The table lists formation energy, maximum zone-centre phonon frequency without LO shift and mean nearest-neighbour distance for 12 crystals of space group P-6m2, calculated with LDA in SIESTA 5.4.2.

```
crystal	formation energy (eV/atom)	max. phonon at Γ, no LO shift (cm⁻¹)	mean nearest-neighbour distance (Å)
Au3Sn	0.107	154	2.883
Sr2IBr3	-2.195	193	2.924
Cu2TeSe	0.056	198	2.570
Sc3Hf	0.012	205	3.073
GaInTeSe	-0.406	296	2.591
ReSeS	-0.282	353	2.463
Al2TeSe	-0.498	458	2.542
BSb	0.894	734	2.138
SiSnN2	0.229	803	1.961
GeSnC2	1.316	880	1.975
SiSnC2	1.185	923	1.945
GeSiC2	0.690	947	1.822
```

Crystals with a larger mean nearest-neighbour distance mostly have a lower formation energy. Au3Sn and ReSeS go against this tendency. Au3Sn has the larger mean nearest-neighbour distance (2.883 Å against 2.463 Å), yet its formation energy is higher: 0.107 eV/atom against -0.282 eV/atom.